## Point defects in crystals that contain nitrogen: gap between filled and empty levels and maximum atomic spin moment

I ran 9 point defects in crystals that contain nitrogen through VASP at the MS2 level. The table gives their gap between filled and empty levels and maximum atomic spin moment. Before these runs, the structures were relaxed with a different method, r2SCAN.

```
crystal   crystal structure                              defect  gap between filled and empty levels (eV)  max. spin moment of an atom (μB)
AlGa5N6                  R3                              10% Fe                                      1.56                              3.88
AlBN2                    Pm           C-doped, cell of 32 atoms                                      0.68                              0.32
GaBPN                Pmn2_1          Mn-doped, cell of 32 atoms                                      0.63                              1.79
Sr2SiCN4               C2/m          Ga-doped, cell of 32 atoms                                      0.52                              0.34
BN                        –  B vacancy, sheet, cell of 31 atoms                                      0.11                              0.58
MgSiN2                I-42d          Sb-doped, cell of 40 atoms                                      0.00                              0.22
Al5Ga3N8                 Pm          Mg-doped, cell of 32 atoms                                      0.00                              0.27
Si3N4                  P31c           S-doped, cell of 28 atoms                                      0.00                              0.06
Si5GeN8                 I-4                              20% Al                                      0.00                              0.11
```

- If you sort by gap between filled and empty levels, the maximum atomic spin moment mostly rises along with it. A larger gap between filled and empty levels tends to mean a larger maximum atomic spin moment.
- The B vacancy in BN and C-doped AlBN2 are a counterexample. With 0.68 eV against 0.11 eV, C-doped AlBN2 has the larger gap between filled and empty levels. But its maximum atomic spin moment is smaller: 0.32 μB, against 0.58 μB for the B vacancy in BN.
- I split the table. The 3 crystals that contain aluminium average 0.75 eV in gap between filled and empty levels. The remaining ones average 0.21 eV.